Below are 7 point defects in crystals that contain silver. For each, the maximum gap near the Fermi level, maximum shift of a host atom and outward shift of the neighbours were calculated with GFN1-xTB, using tblite.

```
crystal	crystal structure	defect	max. gap near the Fermi level (eV)	max. shift of a host atom (Å)	mean outward shift of neighbours (Å)
CuAg3I4	P-43m	Cu vacancy, cell of 31 atoms	2.87	0.04	0.001
AgBr	rock salt	Ag vacancy, cell of 31 atoms	1.84	0.07	0.057
AgCl	rock salt	Ag vacancy, cell of 31 atoms	1.93	0.07	0.061
Cu3AgBr4	P-42m	Cu-on-Ag antisite, −2% biaxial strain in the (001) plane, cell of 32 atoms	2.06	0.20	-0.196
NaAg3Br2Cl2	P4mm	Cl vacancy (next to 2 Ag and 4 Na), cell of 31 atoms	1.70	0.60	0.251
Ag2BrCl	R-3m	Br vacancy, −1.5% biaxial strain in the (0001) plane, cell of 27 atoms	1.33	0.88	0.549
Ag4Br3Cl	Pm-3m	Br vacancy, cell of 31 atoms	1.62	0.98	-0.773
```

On the whole, the maximum gap near the Fermi level is smaller where the maximum shift of a host atom is larger. This is a tendency, not a law. The Cu-on-Ag antisite in Cu3AgBr4 is an exception. Its maximum shift of a host atom is larger than that of the Ag vacancy in AgBr (0.20 Å against 0.07 Å). Yet its maximum gap near the Fermi level, 2.06 eV, is larger than that of the Ag vacancy in AgBr, 1.84 eV.

We may divide the table into two groups. The 4 crystals that contain chlorine have a mean maximum gap near the Fermi level of 1.65 eV. The others have one of 2.26 eV. Of all entries, the Cu vacancy in CuAg3I4 has the largest maximum gap near the Fermi level (2.87 eV). At the other end stands the Br vacancy in Ag2BrCl, with 1.33 eV.